Calculated elastic constant C44, Young's modulus and Poisson's ratio for crystals of space group R-3m

Below are the calculated elastic constant C44, Young's modulus and Poisson's ratio of 8 crystals of space group R-3m. The calculations used PET-OMat-S as implemented in UPET 0.3.1.

```json
[
  {"crystal": "Mg", "C44 (GPa)": 15.9, "Young's modulus (GPa)": 44.16, "Poisson's ratio": 0.2525},
  {"crystal": "Li2GaNi3", "C44 (GPa)": 43.4, "Young's modulus (GPa)": 123.62, "Poisson's ratio": 0.2844},
  {"crystal": "Ti3Co4Ag", "C44 (GPa)": 45.2, "Young's modulus (GPa)": 136.24, "Poisson's ratio": 0.3586},
  {"crystal": "Ti3Co4Rh", "C44 (GPa)": 51.7, "Young's modulus (GPa)": 136.53, "Poisson's ratio": 0.3741},
  {"crystal": "AlFe6Si", "C44 (GPa)": 63.2, "Young's modulus (GPa)": 195.77, "Poisson's ratio": 0.3035},
  {"crystal": "YAlN2", "C44 (GPa)": 94.5, "Young's modulus (GPa)": 209.25, "Poisson's ratio": 0.3034},
  {"crystal": "Zr5C2N3", "C44 (GPa)": 154.6, "Young's modulus (GPa)": 358.30, "Poisson's ratio": 0.2401},
  {"crystal": "SiC5N8", "C44 (GPa)": 98.0, "Young's modulus (GPa)": 382.52, "Poisson's ratio": 0.2447}
]
```

Crystals with a higher Young's modulus tend to have a higher elastic constant C44 as well, though not in every case. A departure from this pattern is seen for SiC5N8 and Zr5C2N3. Their Young's moduli are 382.52 GPa and 358.30 GPa, so SiC5N8 has the higher Young's modulus, but the elastic constants C44 are 98.0 GPa and 154.6 GPa, so the elastic constant C44 of SiC5N8 is lower. Separating the table into crystals that contain nitrogen and those that do not gives mean elastic constants C44 of 115.7 GPa for the 3 in the first group and 43.9 GPa for the rest.